Table of defect formation energy and maximum gap near the Fermi level for point defects in crystals that contain phosphorus

This table lists the defect formation energy and maximum gap near the Fermi level of 18 point defects in crystals that contain phosphorus. All values were calculated with PBEsol in the unnamed plane-wave code.

| crystal | crystal structure | defect | defect formation energy (eV) | max. gap near the Fermi level (eV) |
|---|---|---|---|---|
| Al4As3P | Amm2 | Al interstitial, cell of 65 atoms | 2.862 | 0.486 |
| AlGa2P3 | P3m1 | Al-on-Ga antisite (site 3 of 4), cell of 48 atoms | -0.331 | 1.427 |
| AlGaIn4P6 | Cm | Ga-on-In antisite (site 2 of 4), cell of 36 atoms | -0.334 | 0.972 |
| Al3Ga2InAs2P4 | P1 | Ga-on-Al antisite (site 2 of 3), cell of 36 atoms | 0.312 | 1.293 |
| AlGa5As3P3 | Pm | As interstitial, cell of 25 atoms | 3.300 | 0.300 |
| GaP | C2/m | Ga interstitial, −1% biaxial strain in the (11-20) plane, cell of 37 atoms | 2.714 | 0.752 |
| In4AsP3 | P3m1 | In vacancy (site 4 of 4), cell of 31 atoms | 3.806 | 0.321 |
| AlGaPN | R3m | Al-on-P antisite, cell of 28 atoms | 1.624 | 0.434 |
| In3AsP2 | Imm2 | P-on-In antisite (next to 1 As and 3 P), cell of 30 atoms | 2.202 | 0.271 |
| In4SbAsP2 | Pmm2 | As-on-In antisite (next to 2 P and 2 Sb), cell of 32 atoms | 1.251 | 0.306 |
| Ga5AsP4 | Cm | As-on-P antisite (site 3 of 4), cell of 30 atoms | 0.217 | 1.380 |
| TiPBr | – | Br vacancy, sheet, cell of 35 atoms | 2.686 | 0.993 |
| AlIn3P4 | P-43m | In-on-Al antisite, cell of 32 atoms | 0.713 | 1.105 |
| Al5GaP6 | Cm | O interstitial, cell of 49 atoms | -1.863 | 1.514 |
| Al6GaBP8 | F-43m | B-on-P antisite (next to 3 Al and 1 Ga), cell of 32 atoms | 3.410 | 0.779 |
| AlInP2 | Pmc2_1 | Al-on-In antisite, cell of 32 atoms | -0.684 | 1.451 |
| GaIn2P3 | P3m1 | Ga-on-In antisite (site 1 of 4), cell of 36 atoms | -0.405 | 0.603 |
| Al5Ga2InAs2P6 | P1 | As-on-P antisite (site 6 of 6), cell of 32 atoms | 0.230 | 1.401 |

- The defect formation energy spans a range from -1.863 eV for the O interstitial in Al5GaP6 to 3.806 eV for the In vacancy in In4AsP3.
- Crystals with a higher defect formation energy tend to have a smaller maximum gap near the Fermi level.
- The B-on-P antisite in Al6GaBP8 and the As-on-In antisite in In4SbAsP2 break the pattern. The B-on-P antisite in Al6GaBP8 has the higher defect formation energy, at 3.410 eV against 1.251 eV. Its maximum gap near the Fermi level, 0.779 eV, is larger than the 0.306 eV of the As-on-In antisite in In4SbAsP2.

The defect energies are for neutral defects, with atoms exchanged with the pure elements.